Crystals that contain potassium: maximum zone-centre phonon frequency without LO shift and mean nearest-neighbour distance

For 10 crystals that contain potassium, the table lists maximum zone-centre phonon frequency without LO shift and mean nearest-neighbour distance as calculated at the PET-MAD-S 1.6 level in UPET.

```
crystal            max. phonon at Γ, no LO shift (cm⁻¹)  mean nearest-neighbour distance (Å)
KCuAgI3 (Pmm2)                                      137                                 2.87
KAuBr2 (P-3m1)                                      147                                 3.01
K5Br2Cl3 (C2/m)                                     156                                 3.17
KAsTe2 (P4/mbm)                                     177                                 2.99
K4Cd2CS2 (P4/mmm)                                   249                                 2.87
KSc2AgS4 (P2/m)                                     347                                 2.67
KAu3S2 (C2/m)                                       366                                 2.47
K2AgSbS4 (Fddd)                                     385                                 2.62
KLi2InF6 (Fm-3m)                                    561                                 2.32
KScF4 (I-4m2)                                       581                                 2.05
```

The maximum zone-centre phonon frequency without LO shift ranges from 137 cm⁻¹ for KCuAgI3 to 581 cm⁻¹ for KScF4. On the whole, the maximum zone-centre phonon frequency without LO shift falls as the mean nearest-neighbour distance rises, though not for every pair. K5Br2Cl3 and KCuAgI3 go against this: K5Br2Cl3 has the larger mean nearest-neighbour distance of the two (3.17 Å against 2.87 Å), yet its maximum zone-centre phonon frequency without LO shift is higher (156 cm⁻¹ against 137 cm⁻¹).